### Selected point defects in crystals that contain oxygen and their calculated distance to the site's neighbours and change in volume per atom

This table gives calculated values of the distance to the site's neighbours and change in volume per atom for 13 point defects in crystals that contain oxygen. The calculations used r2SCAN and were carried out in GPAW 26.7.0.

| crystal | crystal structure | defect | mean distance to neighbours (Å) | change in volume (%) |
|---|---|---|---|---|
| B6O | R-3m | 25% N | 1.47 | 0.5 |
| Mg2ZnO3 | P3m1 | 25% Al | 1.91 | 0.8 |
| HfGe3O8 | Cmmm | 12.5% N | 1.97 | 1.7 |
| Ta3VO10 | Amm2 | 10% N | 1.98 | 3.5 |
| GeSnO4 | Cmmm | 25% Ta | 2.03 | 3.5 |
| ZrHfGe2O8 | I-4 | In-doped, cell of 24 atoms | 2.03 | 3.8 |
| AlIn3O6 | R3 | 16.7% Ge | 2.08 | -1.7 |
| HfGeSn2O8 | Immm | In-doped, cell of 24 atoms | 2.13 | 1.5 |
| Mg2VO4 | spinel | 12.5% Cl | 2.28 | 9.2 |
| MgCdC2O6 | R-3 | Ca-doped, cell of 40 atoms | 2.29 | 3.9 |
| HfO2 | rutile | 12.5% F | 2.30 | 2.4 |
| SiGe2SnO8 | C2/m | 12.5% Cl | 2.48 | 20.1 |
| Ba2PbO4 | I4/mmm | 25% F | 2.51 | 8.6 |

Among the crystals in the table, Ba2PbO4 with 25% F has the largest distance to the site's neighbours, at 2.51 Å, and B6O with 25% N has the smallest distance to the site's neighbours, at 1.47 Å. The change in volume per atom and the distance to the site's neighbours vary largely in the same direction: a larger change in volume per atom usually coincides with a larger distance to the site's neighbours. HfGe3O8 with 12.5% N and AlIn3O6 with 16.7% Ge do not follow the tendency. The change in volume per atom is 1.7 % for HfGe3O8 with 12.5% N and -1.7 % for AlIn3O6 with 16.7% Ge, so larger for HfGe3O8 with 12.5% N, while the distance to the site's neighbours of HfGe3O8 with 12.5% N (1.97 Å) is smaller than that of AlIn3O6 with 16.7% Ge (2.08 Å). A further exception is found for Ta3VO10 with 10% N and In-doped HfGeSn2O8: Ta3VO10 with 10% N has the larger change in volume per atom of the two (3.5 % against 1.5 %), yet its distance to the site's neighbours of 1.98 Å is smaller than that of In-doped HfGeSn2O8 (2.13 Å).